We ran PBEsol calculations in VASP 6.6.1 for 11 films that contain carbon and report their surface energy, work function, density of states near the Fermi level and mean nearest-neighbour distance in the following table.

```
crystal          crystal structure    film  surface energy (J/m²)  work function (eV)  DOS within 0.2 eV of the Fermi level (states/eV per atom)  mean nearest-neighbour distance (Å)
Ti2Mo2CN(010)                 Imm2   8.4 Å                   2.20                 3.9                                                      0.831                                2.022
TaMoC2(100)                   Imm2   7.4 Å                   3.22                 4.1                                                      0.698                                2.110
TiNb3CN3(11-20)                R3m   4.6 Å                   2.89                 3.9                                                      0.599                                2.084
TaNbC2(11-20)                P-6m2   4.5 Å                   2.81                 4.0                                                      0.599                                2.096
VC(001)                  rock salt  14.4 Å                   1.48                 4.3                                                      0.571                                2.009
LuNi2B2C(100)               I4/mmm   3.4 Å                   2.44                 4.6                                                      0.508                                1.794
Sc2CO(10-10)                  R-3m   5.6 Å                   2.84                 3.7                                                      0.482                                2.081
ZrNbCN(11-20)                  R3m   6.4 Å                   3.05                 3.5                                                      0.408                                2.105
TiTaNbC3(110)                 I4mm   4.4 Å                   1.98                 3.5                                                      0.397                                2.131
Ti2CN(110)                  P4/mmm  10.6 Å                   1.66                 3.5                                                      0.317                                2.058
MgBC(11-20)                  P-6m2   5.7 Å                   1.78                 3.4                                                      0.277                                1.842
```

As a rule, the work function tends to be larger where the density of states near the Fermi level is higher. An example that does not fit is Ti2Mo2CN(010), whose density of states near the Fermi level (0.831 states/eV per atom) is higher than that of LuNi2B2C(100) (0.508 states/eV per atom), although its work function (3.9 eV) is smaller than that of LuNi2B2C(100) (4.6 eV). The density of states near the Fermi level ranges from 0.277 states/eV per atom for MgBC(11-20) to 0.831 states/eV per atom for Ti2Mo2CN(010).